## Calculated band gaps for crystals that contain chlorine

r2SCAN calculations in Quantum ESPRESSO supplied the band gaps of the 12 crystals that contain chlorine in the following table. Only the mean atomic mass is not a computed value. It is given by the formula of each crystal.

```
crystal,mean atomic mass (u),band gap (eV)
V2Cl (C222),45.78,0.0
AgCl (Cmcm),71.66,0.9
AgCl (CsCl type),71.66,1.1
AgCl (zinc blende),71.66,1.6
La2C2BrN4Cl (P-1),47.32,3.9
Rb2LaAgCl6 (Fm-3m),63.04,3.9
LaCN2Cl (P2_1/m),42.88,3.9
CsCl (rock salt),84.18,5.4
RbCl (rock salt),60.46,5.5
KCl (rock salt),37.27,5.7
BaClF (P4/nmm),63.93,6.0
SrClF (P4/nmm),47.36,6.6
```

The largest band gap belongs to SrClF (6.6 eV) and the smallest to V2Cl (0.0 eV). As far as this table goes, the mean atomic mass does not follow the band gap in any clear way. For CsCl and RbCl the band gap is nearly equal (5.4 eV, 5.5 eV), while the mean atomic mass differs markedly (84.18 u, 60.46 u).